Density and volume per atom for a set of crystals of the WC type

Calculations with PBE in VASP 6.6.1 gave the density and volume per atom of 13 crystals of the WC type, which are listed here. The column of mean atomic mass follows from composition alone.

```
crystal	density (g/cm³)	volume per atom (Å³)	mean atomic mass (u)
RbBa	2.5	74.88	111.4
CsAs	4.9	35.35	103.9
CaLi	1.2	33.52	23.5
BiAs	9.2	25.70	142.0
ScBr	4.9	21.30	62.4
GaAs	5.8	20.65	72.3
KF	2.4	19.84	29.0
PtGe	12.7	17.44	133.9
MgW	9.9	17.40	104.1
AuPd	15.1	16.64	151.7
NdO	8.1	16.45	80.1
MgRe	10.9	16.03	105.3
YN	5.7	14.88	51.5
```

In most cases, a higher mean atomic mass goes with a higher density. The tendency does not hold for RbBa and GaAs. Although RbBa has the higher mean atomic mass, 111.4 u compared with 72.3 u, its density of 2.5 g/cm³ is lower than the 5.8 g/cm³ of GaAs. The volume per atom of RbBa is 74.88 Å³, against 20.65 Å³ for GaAs. This is why RbBa is less dense than GaAs even though its mean atomic mass is higher. BiAs and MgRe form a further exception: BiAs has the higher mean atomic mass (142.0 u against 105.3 u), yet its density is lower than that of MgRe (9.2 g/cm³ against 10.9 g/cm³). The lower density of BiAs compared with MgRe, despite its heavier atoms, follows from the larger volume per atom: 25.70 Å³ for BiAs and 16.03 Å³ for MgRe. The highest density in the table belongs to AuPd, at 15.1 g/cm³. The lowest density belongs to CaLi, at 1.2 g/cm³. CsAs and MgRe have nearly the same mean atomic mass (103.9 u and 105.3 u), but their density differs clearly: 4.9 g/cm³ against 10.9 g/cm³.

With PBE, volumes tend to come out slightly too large, and densities correspondingly slightly too small.